Exercise on crystals that contain zinc: density, volume per atom and effective hole mass

Using SIESTA at the PBEsol+D3(BJ) level, we computed the density, volume per atom and effective hole mass of 8 crystals that contain zinc. The table collects these results.

```
crystal    structure  density (g/cm³)  volume per atom (Å³)  hole mass (mₑ)
Zn4TeSeS2      P-42m              5.0                 21.99           0.269
ZnHgS2            Cm              6.3                 21.84           0.264
Zn2HgSeS2         Cm              6.2                 21.35           0.234
Zn7Se3S4         R3m              4.9                 19.93           0.388
ZnS         wurtzite              4.2                 19.07           0.449
ZnCdC2O6         R-3              4.8                 10.23           1.696
Mg4ZnO5         Immm              4.3                  9.31           2.117
Mg5ZnO6         Cmmm              4.2                  9.31           0.819
```

- Compare the volume per atom with the effective hole mass: where the first is larger, the second is usually smaller.
- Zn4TeSeS2 and Zn2HgSeS2 go against this. The volume per atom is larger for Zn4TeSeS2 (21.99 Å³) than for Zn2HgSeS2 (21.35 Å³), whereas the effective hole mass of Zn4TeSeS2, 0.269 mₑ, is larger than that of Zn2HgSeS2, 0.234 mₑ.
- The 5 crystals that contain sulfur have a mean effective hole mass of 0.321 mₑ, the others one of 1.544 mₑ.